**Computed mean nearest-neighbour distance and transverse speed of sound for a set of crystals that contain potassium**

Values of mean nearest-neighbour distance and transverse speed of sound are given for 9 crystals that contain potassium. They were obtained from PET-OMat-S calculations run in UPET.

```
crystal	structure	mean nearest-neighbour distance (Å)	transverse speed of sound (km/s)
Cs5KZnSe4	Cc	3.1019	1.4
K4Sb3	Cmcm	3.3127	1.7
K2Na2PCl	Pmn2_1	3.0059	1.9
K3Co2Cl7	I4/mmm	2.6454	2.1
K6MnCl8	Fm-3m	2.8858	2.1
K2NaAlP2	Ibam	2.8013	2.9
KNiF3	cubic perovskite	2.2025	3.2
K2LiFeH6	P4/mmm	1.9435	3.7
K2NbVO6	P4/mmm	2.1111	5.2
```

Crystals with a larger mean nearest-neighbour distance tend to have a lower transverse speed of sound. The trend does not hold for K4Sb3 relative to Cs5KZnSe4: mean nearest-neighbour distance 3.3127 Å against 3.1019 Å, transverse speed of sound 1.7 km/s against 1.4 km/s. The crystal with the larger mean nearest-neighbour distance thus has the higher transverse speed of sound. K4Sb3 has the largest mean nearest-neighbour distance in the table, 3.3127 Å. The smallest is that of K2LiFeH6, 1.9435 Å.